### Crystals of space group R3m: Debye temperature, elastic constant C12 and shear modulus

The rows hold 9 crystals of space group R3m. Their Debye temperature, elastic constant C12 and shear modulus are calculated values, obtained with MACE-MPA-0 in MACE 0.3.16. The mean atomic mass was not computed. It is read off the chemical formula.

| crystal | elastic Debye temperature (K) | C12 (GPa) | shear modulus (GPa) | mean atomic mass (u) |
|---|---|---|---|---|
| Zn6CdTe5Se2 | 205.96 | 32.5 | 19.20 | 92.90 |
| Zn2Cd2HgS5 | 225.52 | 38.4 | 18.75 | 71.65 |
| Zn5Te2SeS2 | 241.89 | 32.8 | 21.85 | 72.52 |
| CdZnS2 | 260.52 | 40.2 | 21.45 | 60.48 |
| GdYO2 | 278.84 | 77.3 | 30.00 | 69.54 |
| Fe2NiPt | 291.98 | 133.6 | 48.79 | 91.37 |
| MnFeNiPt | 323.63 | 85.4 | 61.07 | 91.14 |
| YNbNi2Sn2 | 347.70 | 75.4 | 60.34 | 89.44 |
| ZrHf4C4O | 528.39 | 153.0 | 159.10 | 86.92 |

At the top for shear modulus stands ZrHf4C4O, with 159.10 GPa. At the bottom stands Zn2Cd2HgS5, with 18.75 GPa. Crystals with a higher shear modulus tend to have a higher Debye temperature. Exceptions exist. Take Zn6CdTe5Se2: its shear modulus, 19.20 GPa, is higher than that of Zn2Cd2HgS5, 18.75 GPa. Yet its Debye temperature, 205.96 K, is lower than that of Zn2Cd2HgS5, 225.52 K. Split the table. The 4 crystals that contain zinc average 20.31 GPa in shear modulus, the remaining ones 71.86 GPa.